Change in volume per atom and distance to the site's neighbours of point defects in crystals that contain magnesium

The table below lists the change in volume per atom and distance to the site's neighbours of 10 point defects in crystals that contain magnesium, all of which I calculated with CHGNet 0.3.0 in the chgnet package.

```json
[
  {"crystal": "Mg2Zn2SeS3", "crystal structure": "P3m1", "defect": "16.7% Sb, +1.6% biaxial strain in the (0001) plane", "change in volume (%)": 3.6, "mean distance to neighbours (Å)": 2.7160},
  {"crystal": "MgO", "crystal structure": "rock salt", "defect": "6.25% Nb", "change in volume (%)": 2.1, "mean distance to neighbours (Å)": 2.2503},
  {"crystal": "MgAlInO4", "crystal structure": "Imma", "defect": "Ge-doped, cell of 28 atoms", "change in volume (%)": 2.1, "mean distance to neighbours (Å)": 2.0181},
  {"crystal": "Mg2ZnCdS2O2", "crystal structure": "Pm", "defect": "25% N", "change in volume (%)": 1.2, "mean distance to neighbours (Å)": 2.0272},
  {"crystal": "MgZn7O8", "crystal structure": "Amm2", "defect": "6.25% N", "change in volume (%)": 0.3, "mean distance to neighbours (Å)": 1.9896},
  {"crystal": "MgCu2", "crystal structure": "R-3m", "defect": "6.25% Fe, −1.5% biaxial strain in the (111) plane", "change in volume (%)": 0.0, "mean distance to neighbours (Å)": 2.4849},
  {"crystal": "MgTe", "crystal structure": "wurtzite", "defect": "Sb-doped, cell of 36 atoms", "change in volume (%)": -0.1, "mean distance to neighbours (Å)": 2.7365},
  {"crystal": "MgCdHg3S5", "crystal structure": "Imm2", "defect": "6.67% Ag", "change in volume (%)": -0.4, "mean distance to neighbours (Å)": 2.5553},
  {"crystal": "Mg3BN3", "crystal structure": "P6_3/mmc", "defect": "Fe-doped, cell of 42 atoms", "change in volume (%)": -0.5, "mean distance to neighbours (Å)": 2.0425},
  {"crystal": "MgZn2O3", "crystal structure": "Imm2", "defect": "10% Al, +1% biaxial strain in the (100) plane", "change in volume (%)": -0.6, "mean distance to neighbours (Å)": 1.8084}
]
```

The change in volume per atom ranges from −0.6 % for MgZn2O3 with 10% Al to 3.6 % for Mg2Zn2SeS3 with 16.7% Sb. I find no clear connection between change in volume per atom and distance to the site's neighbours among these crystals.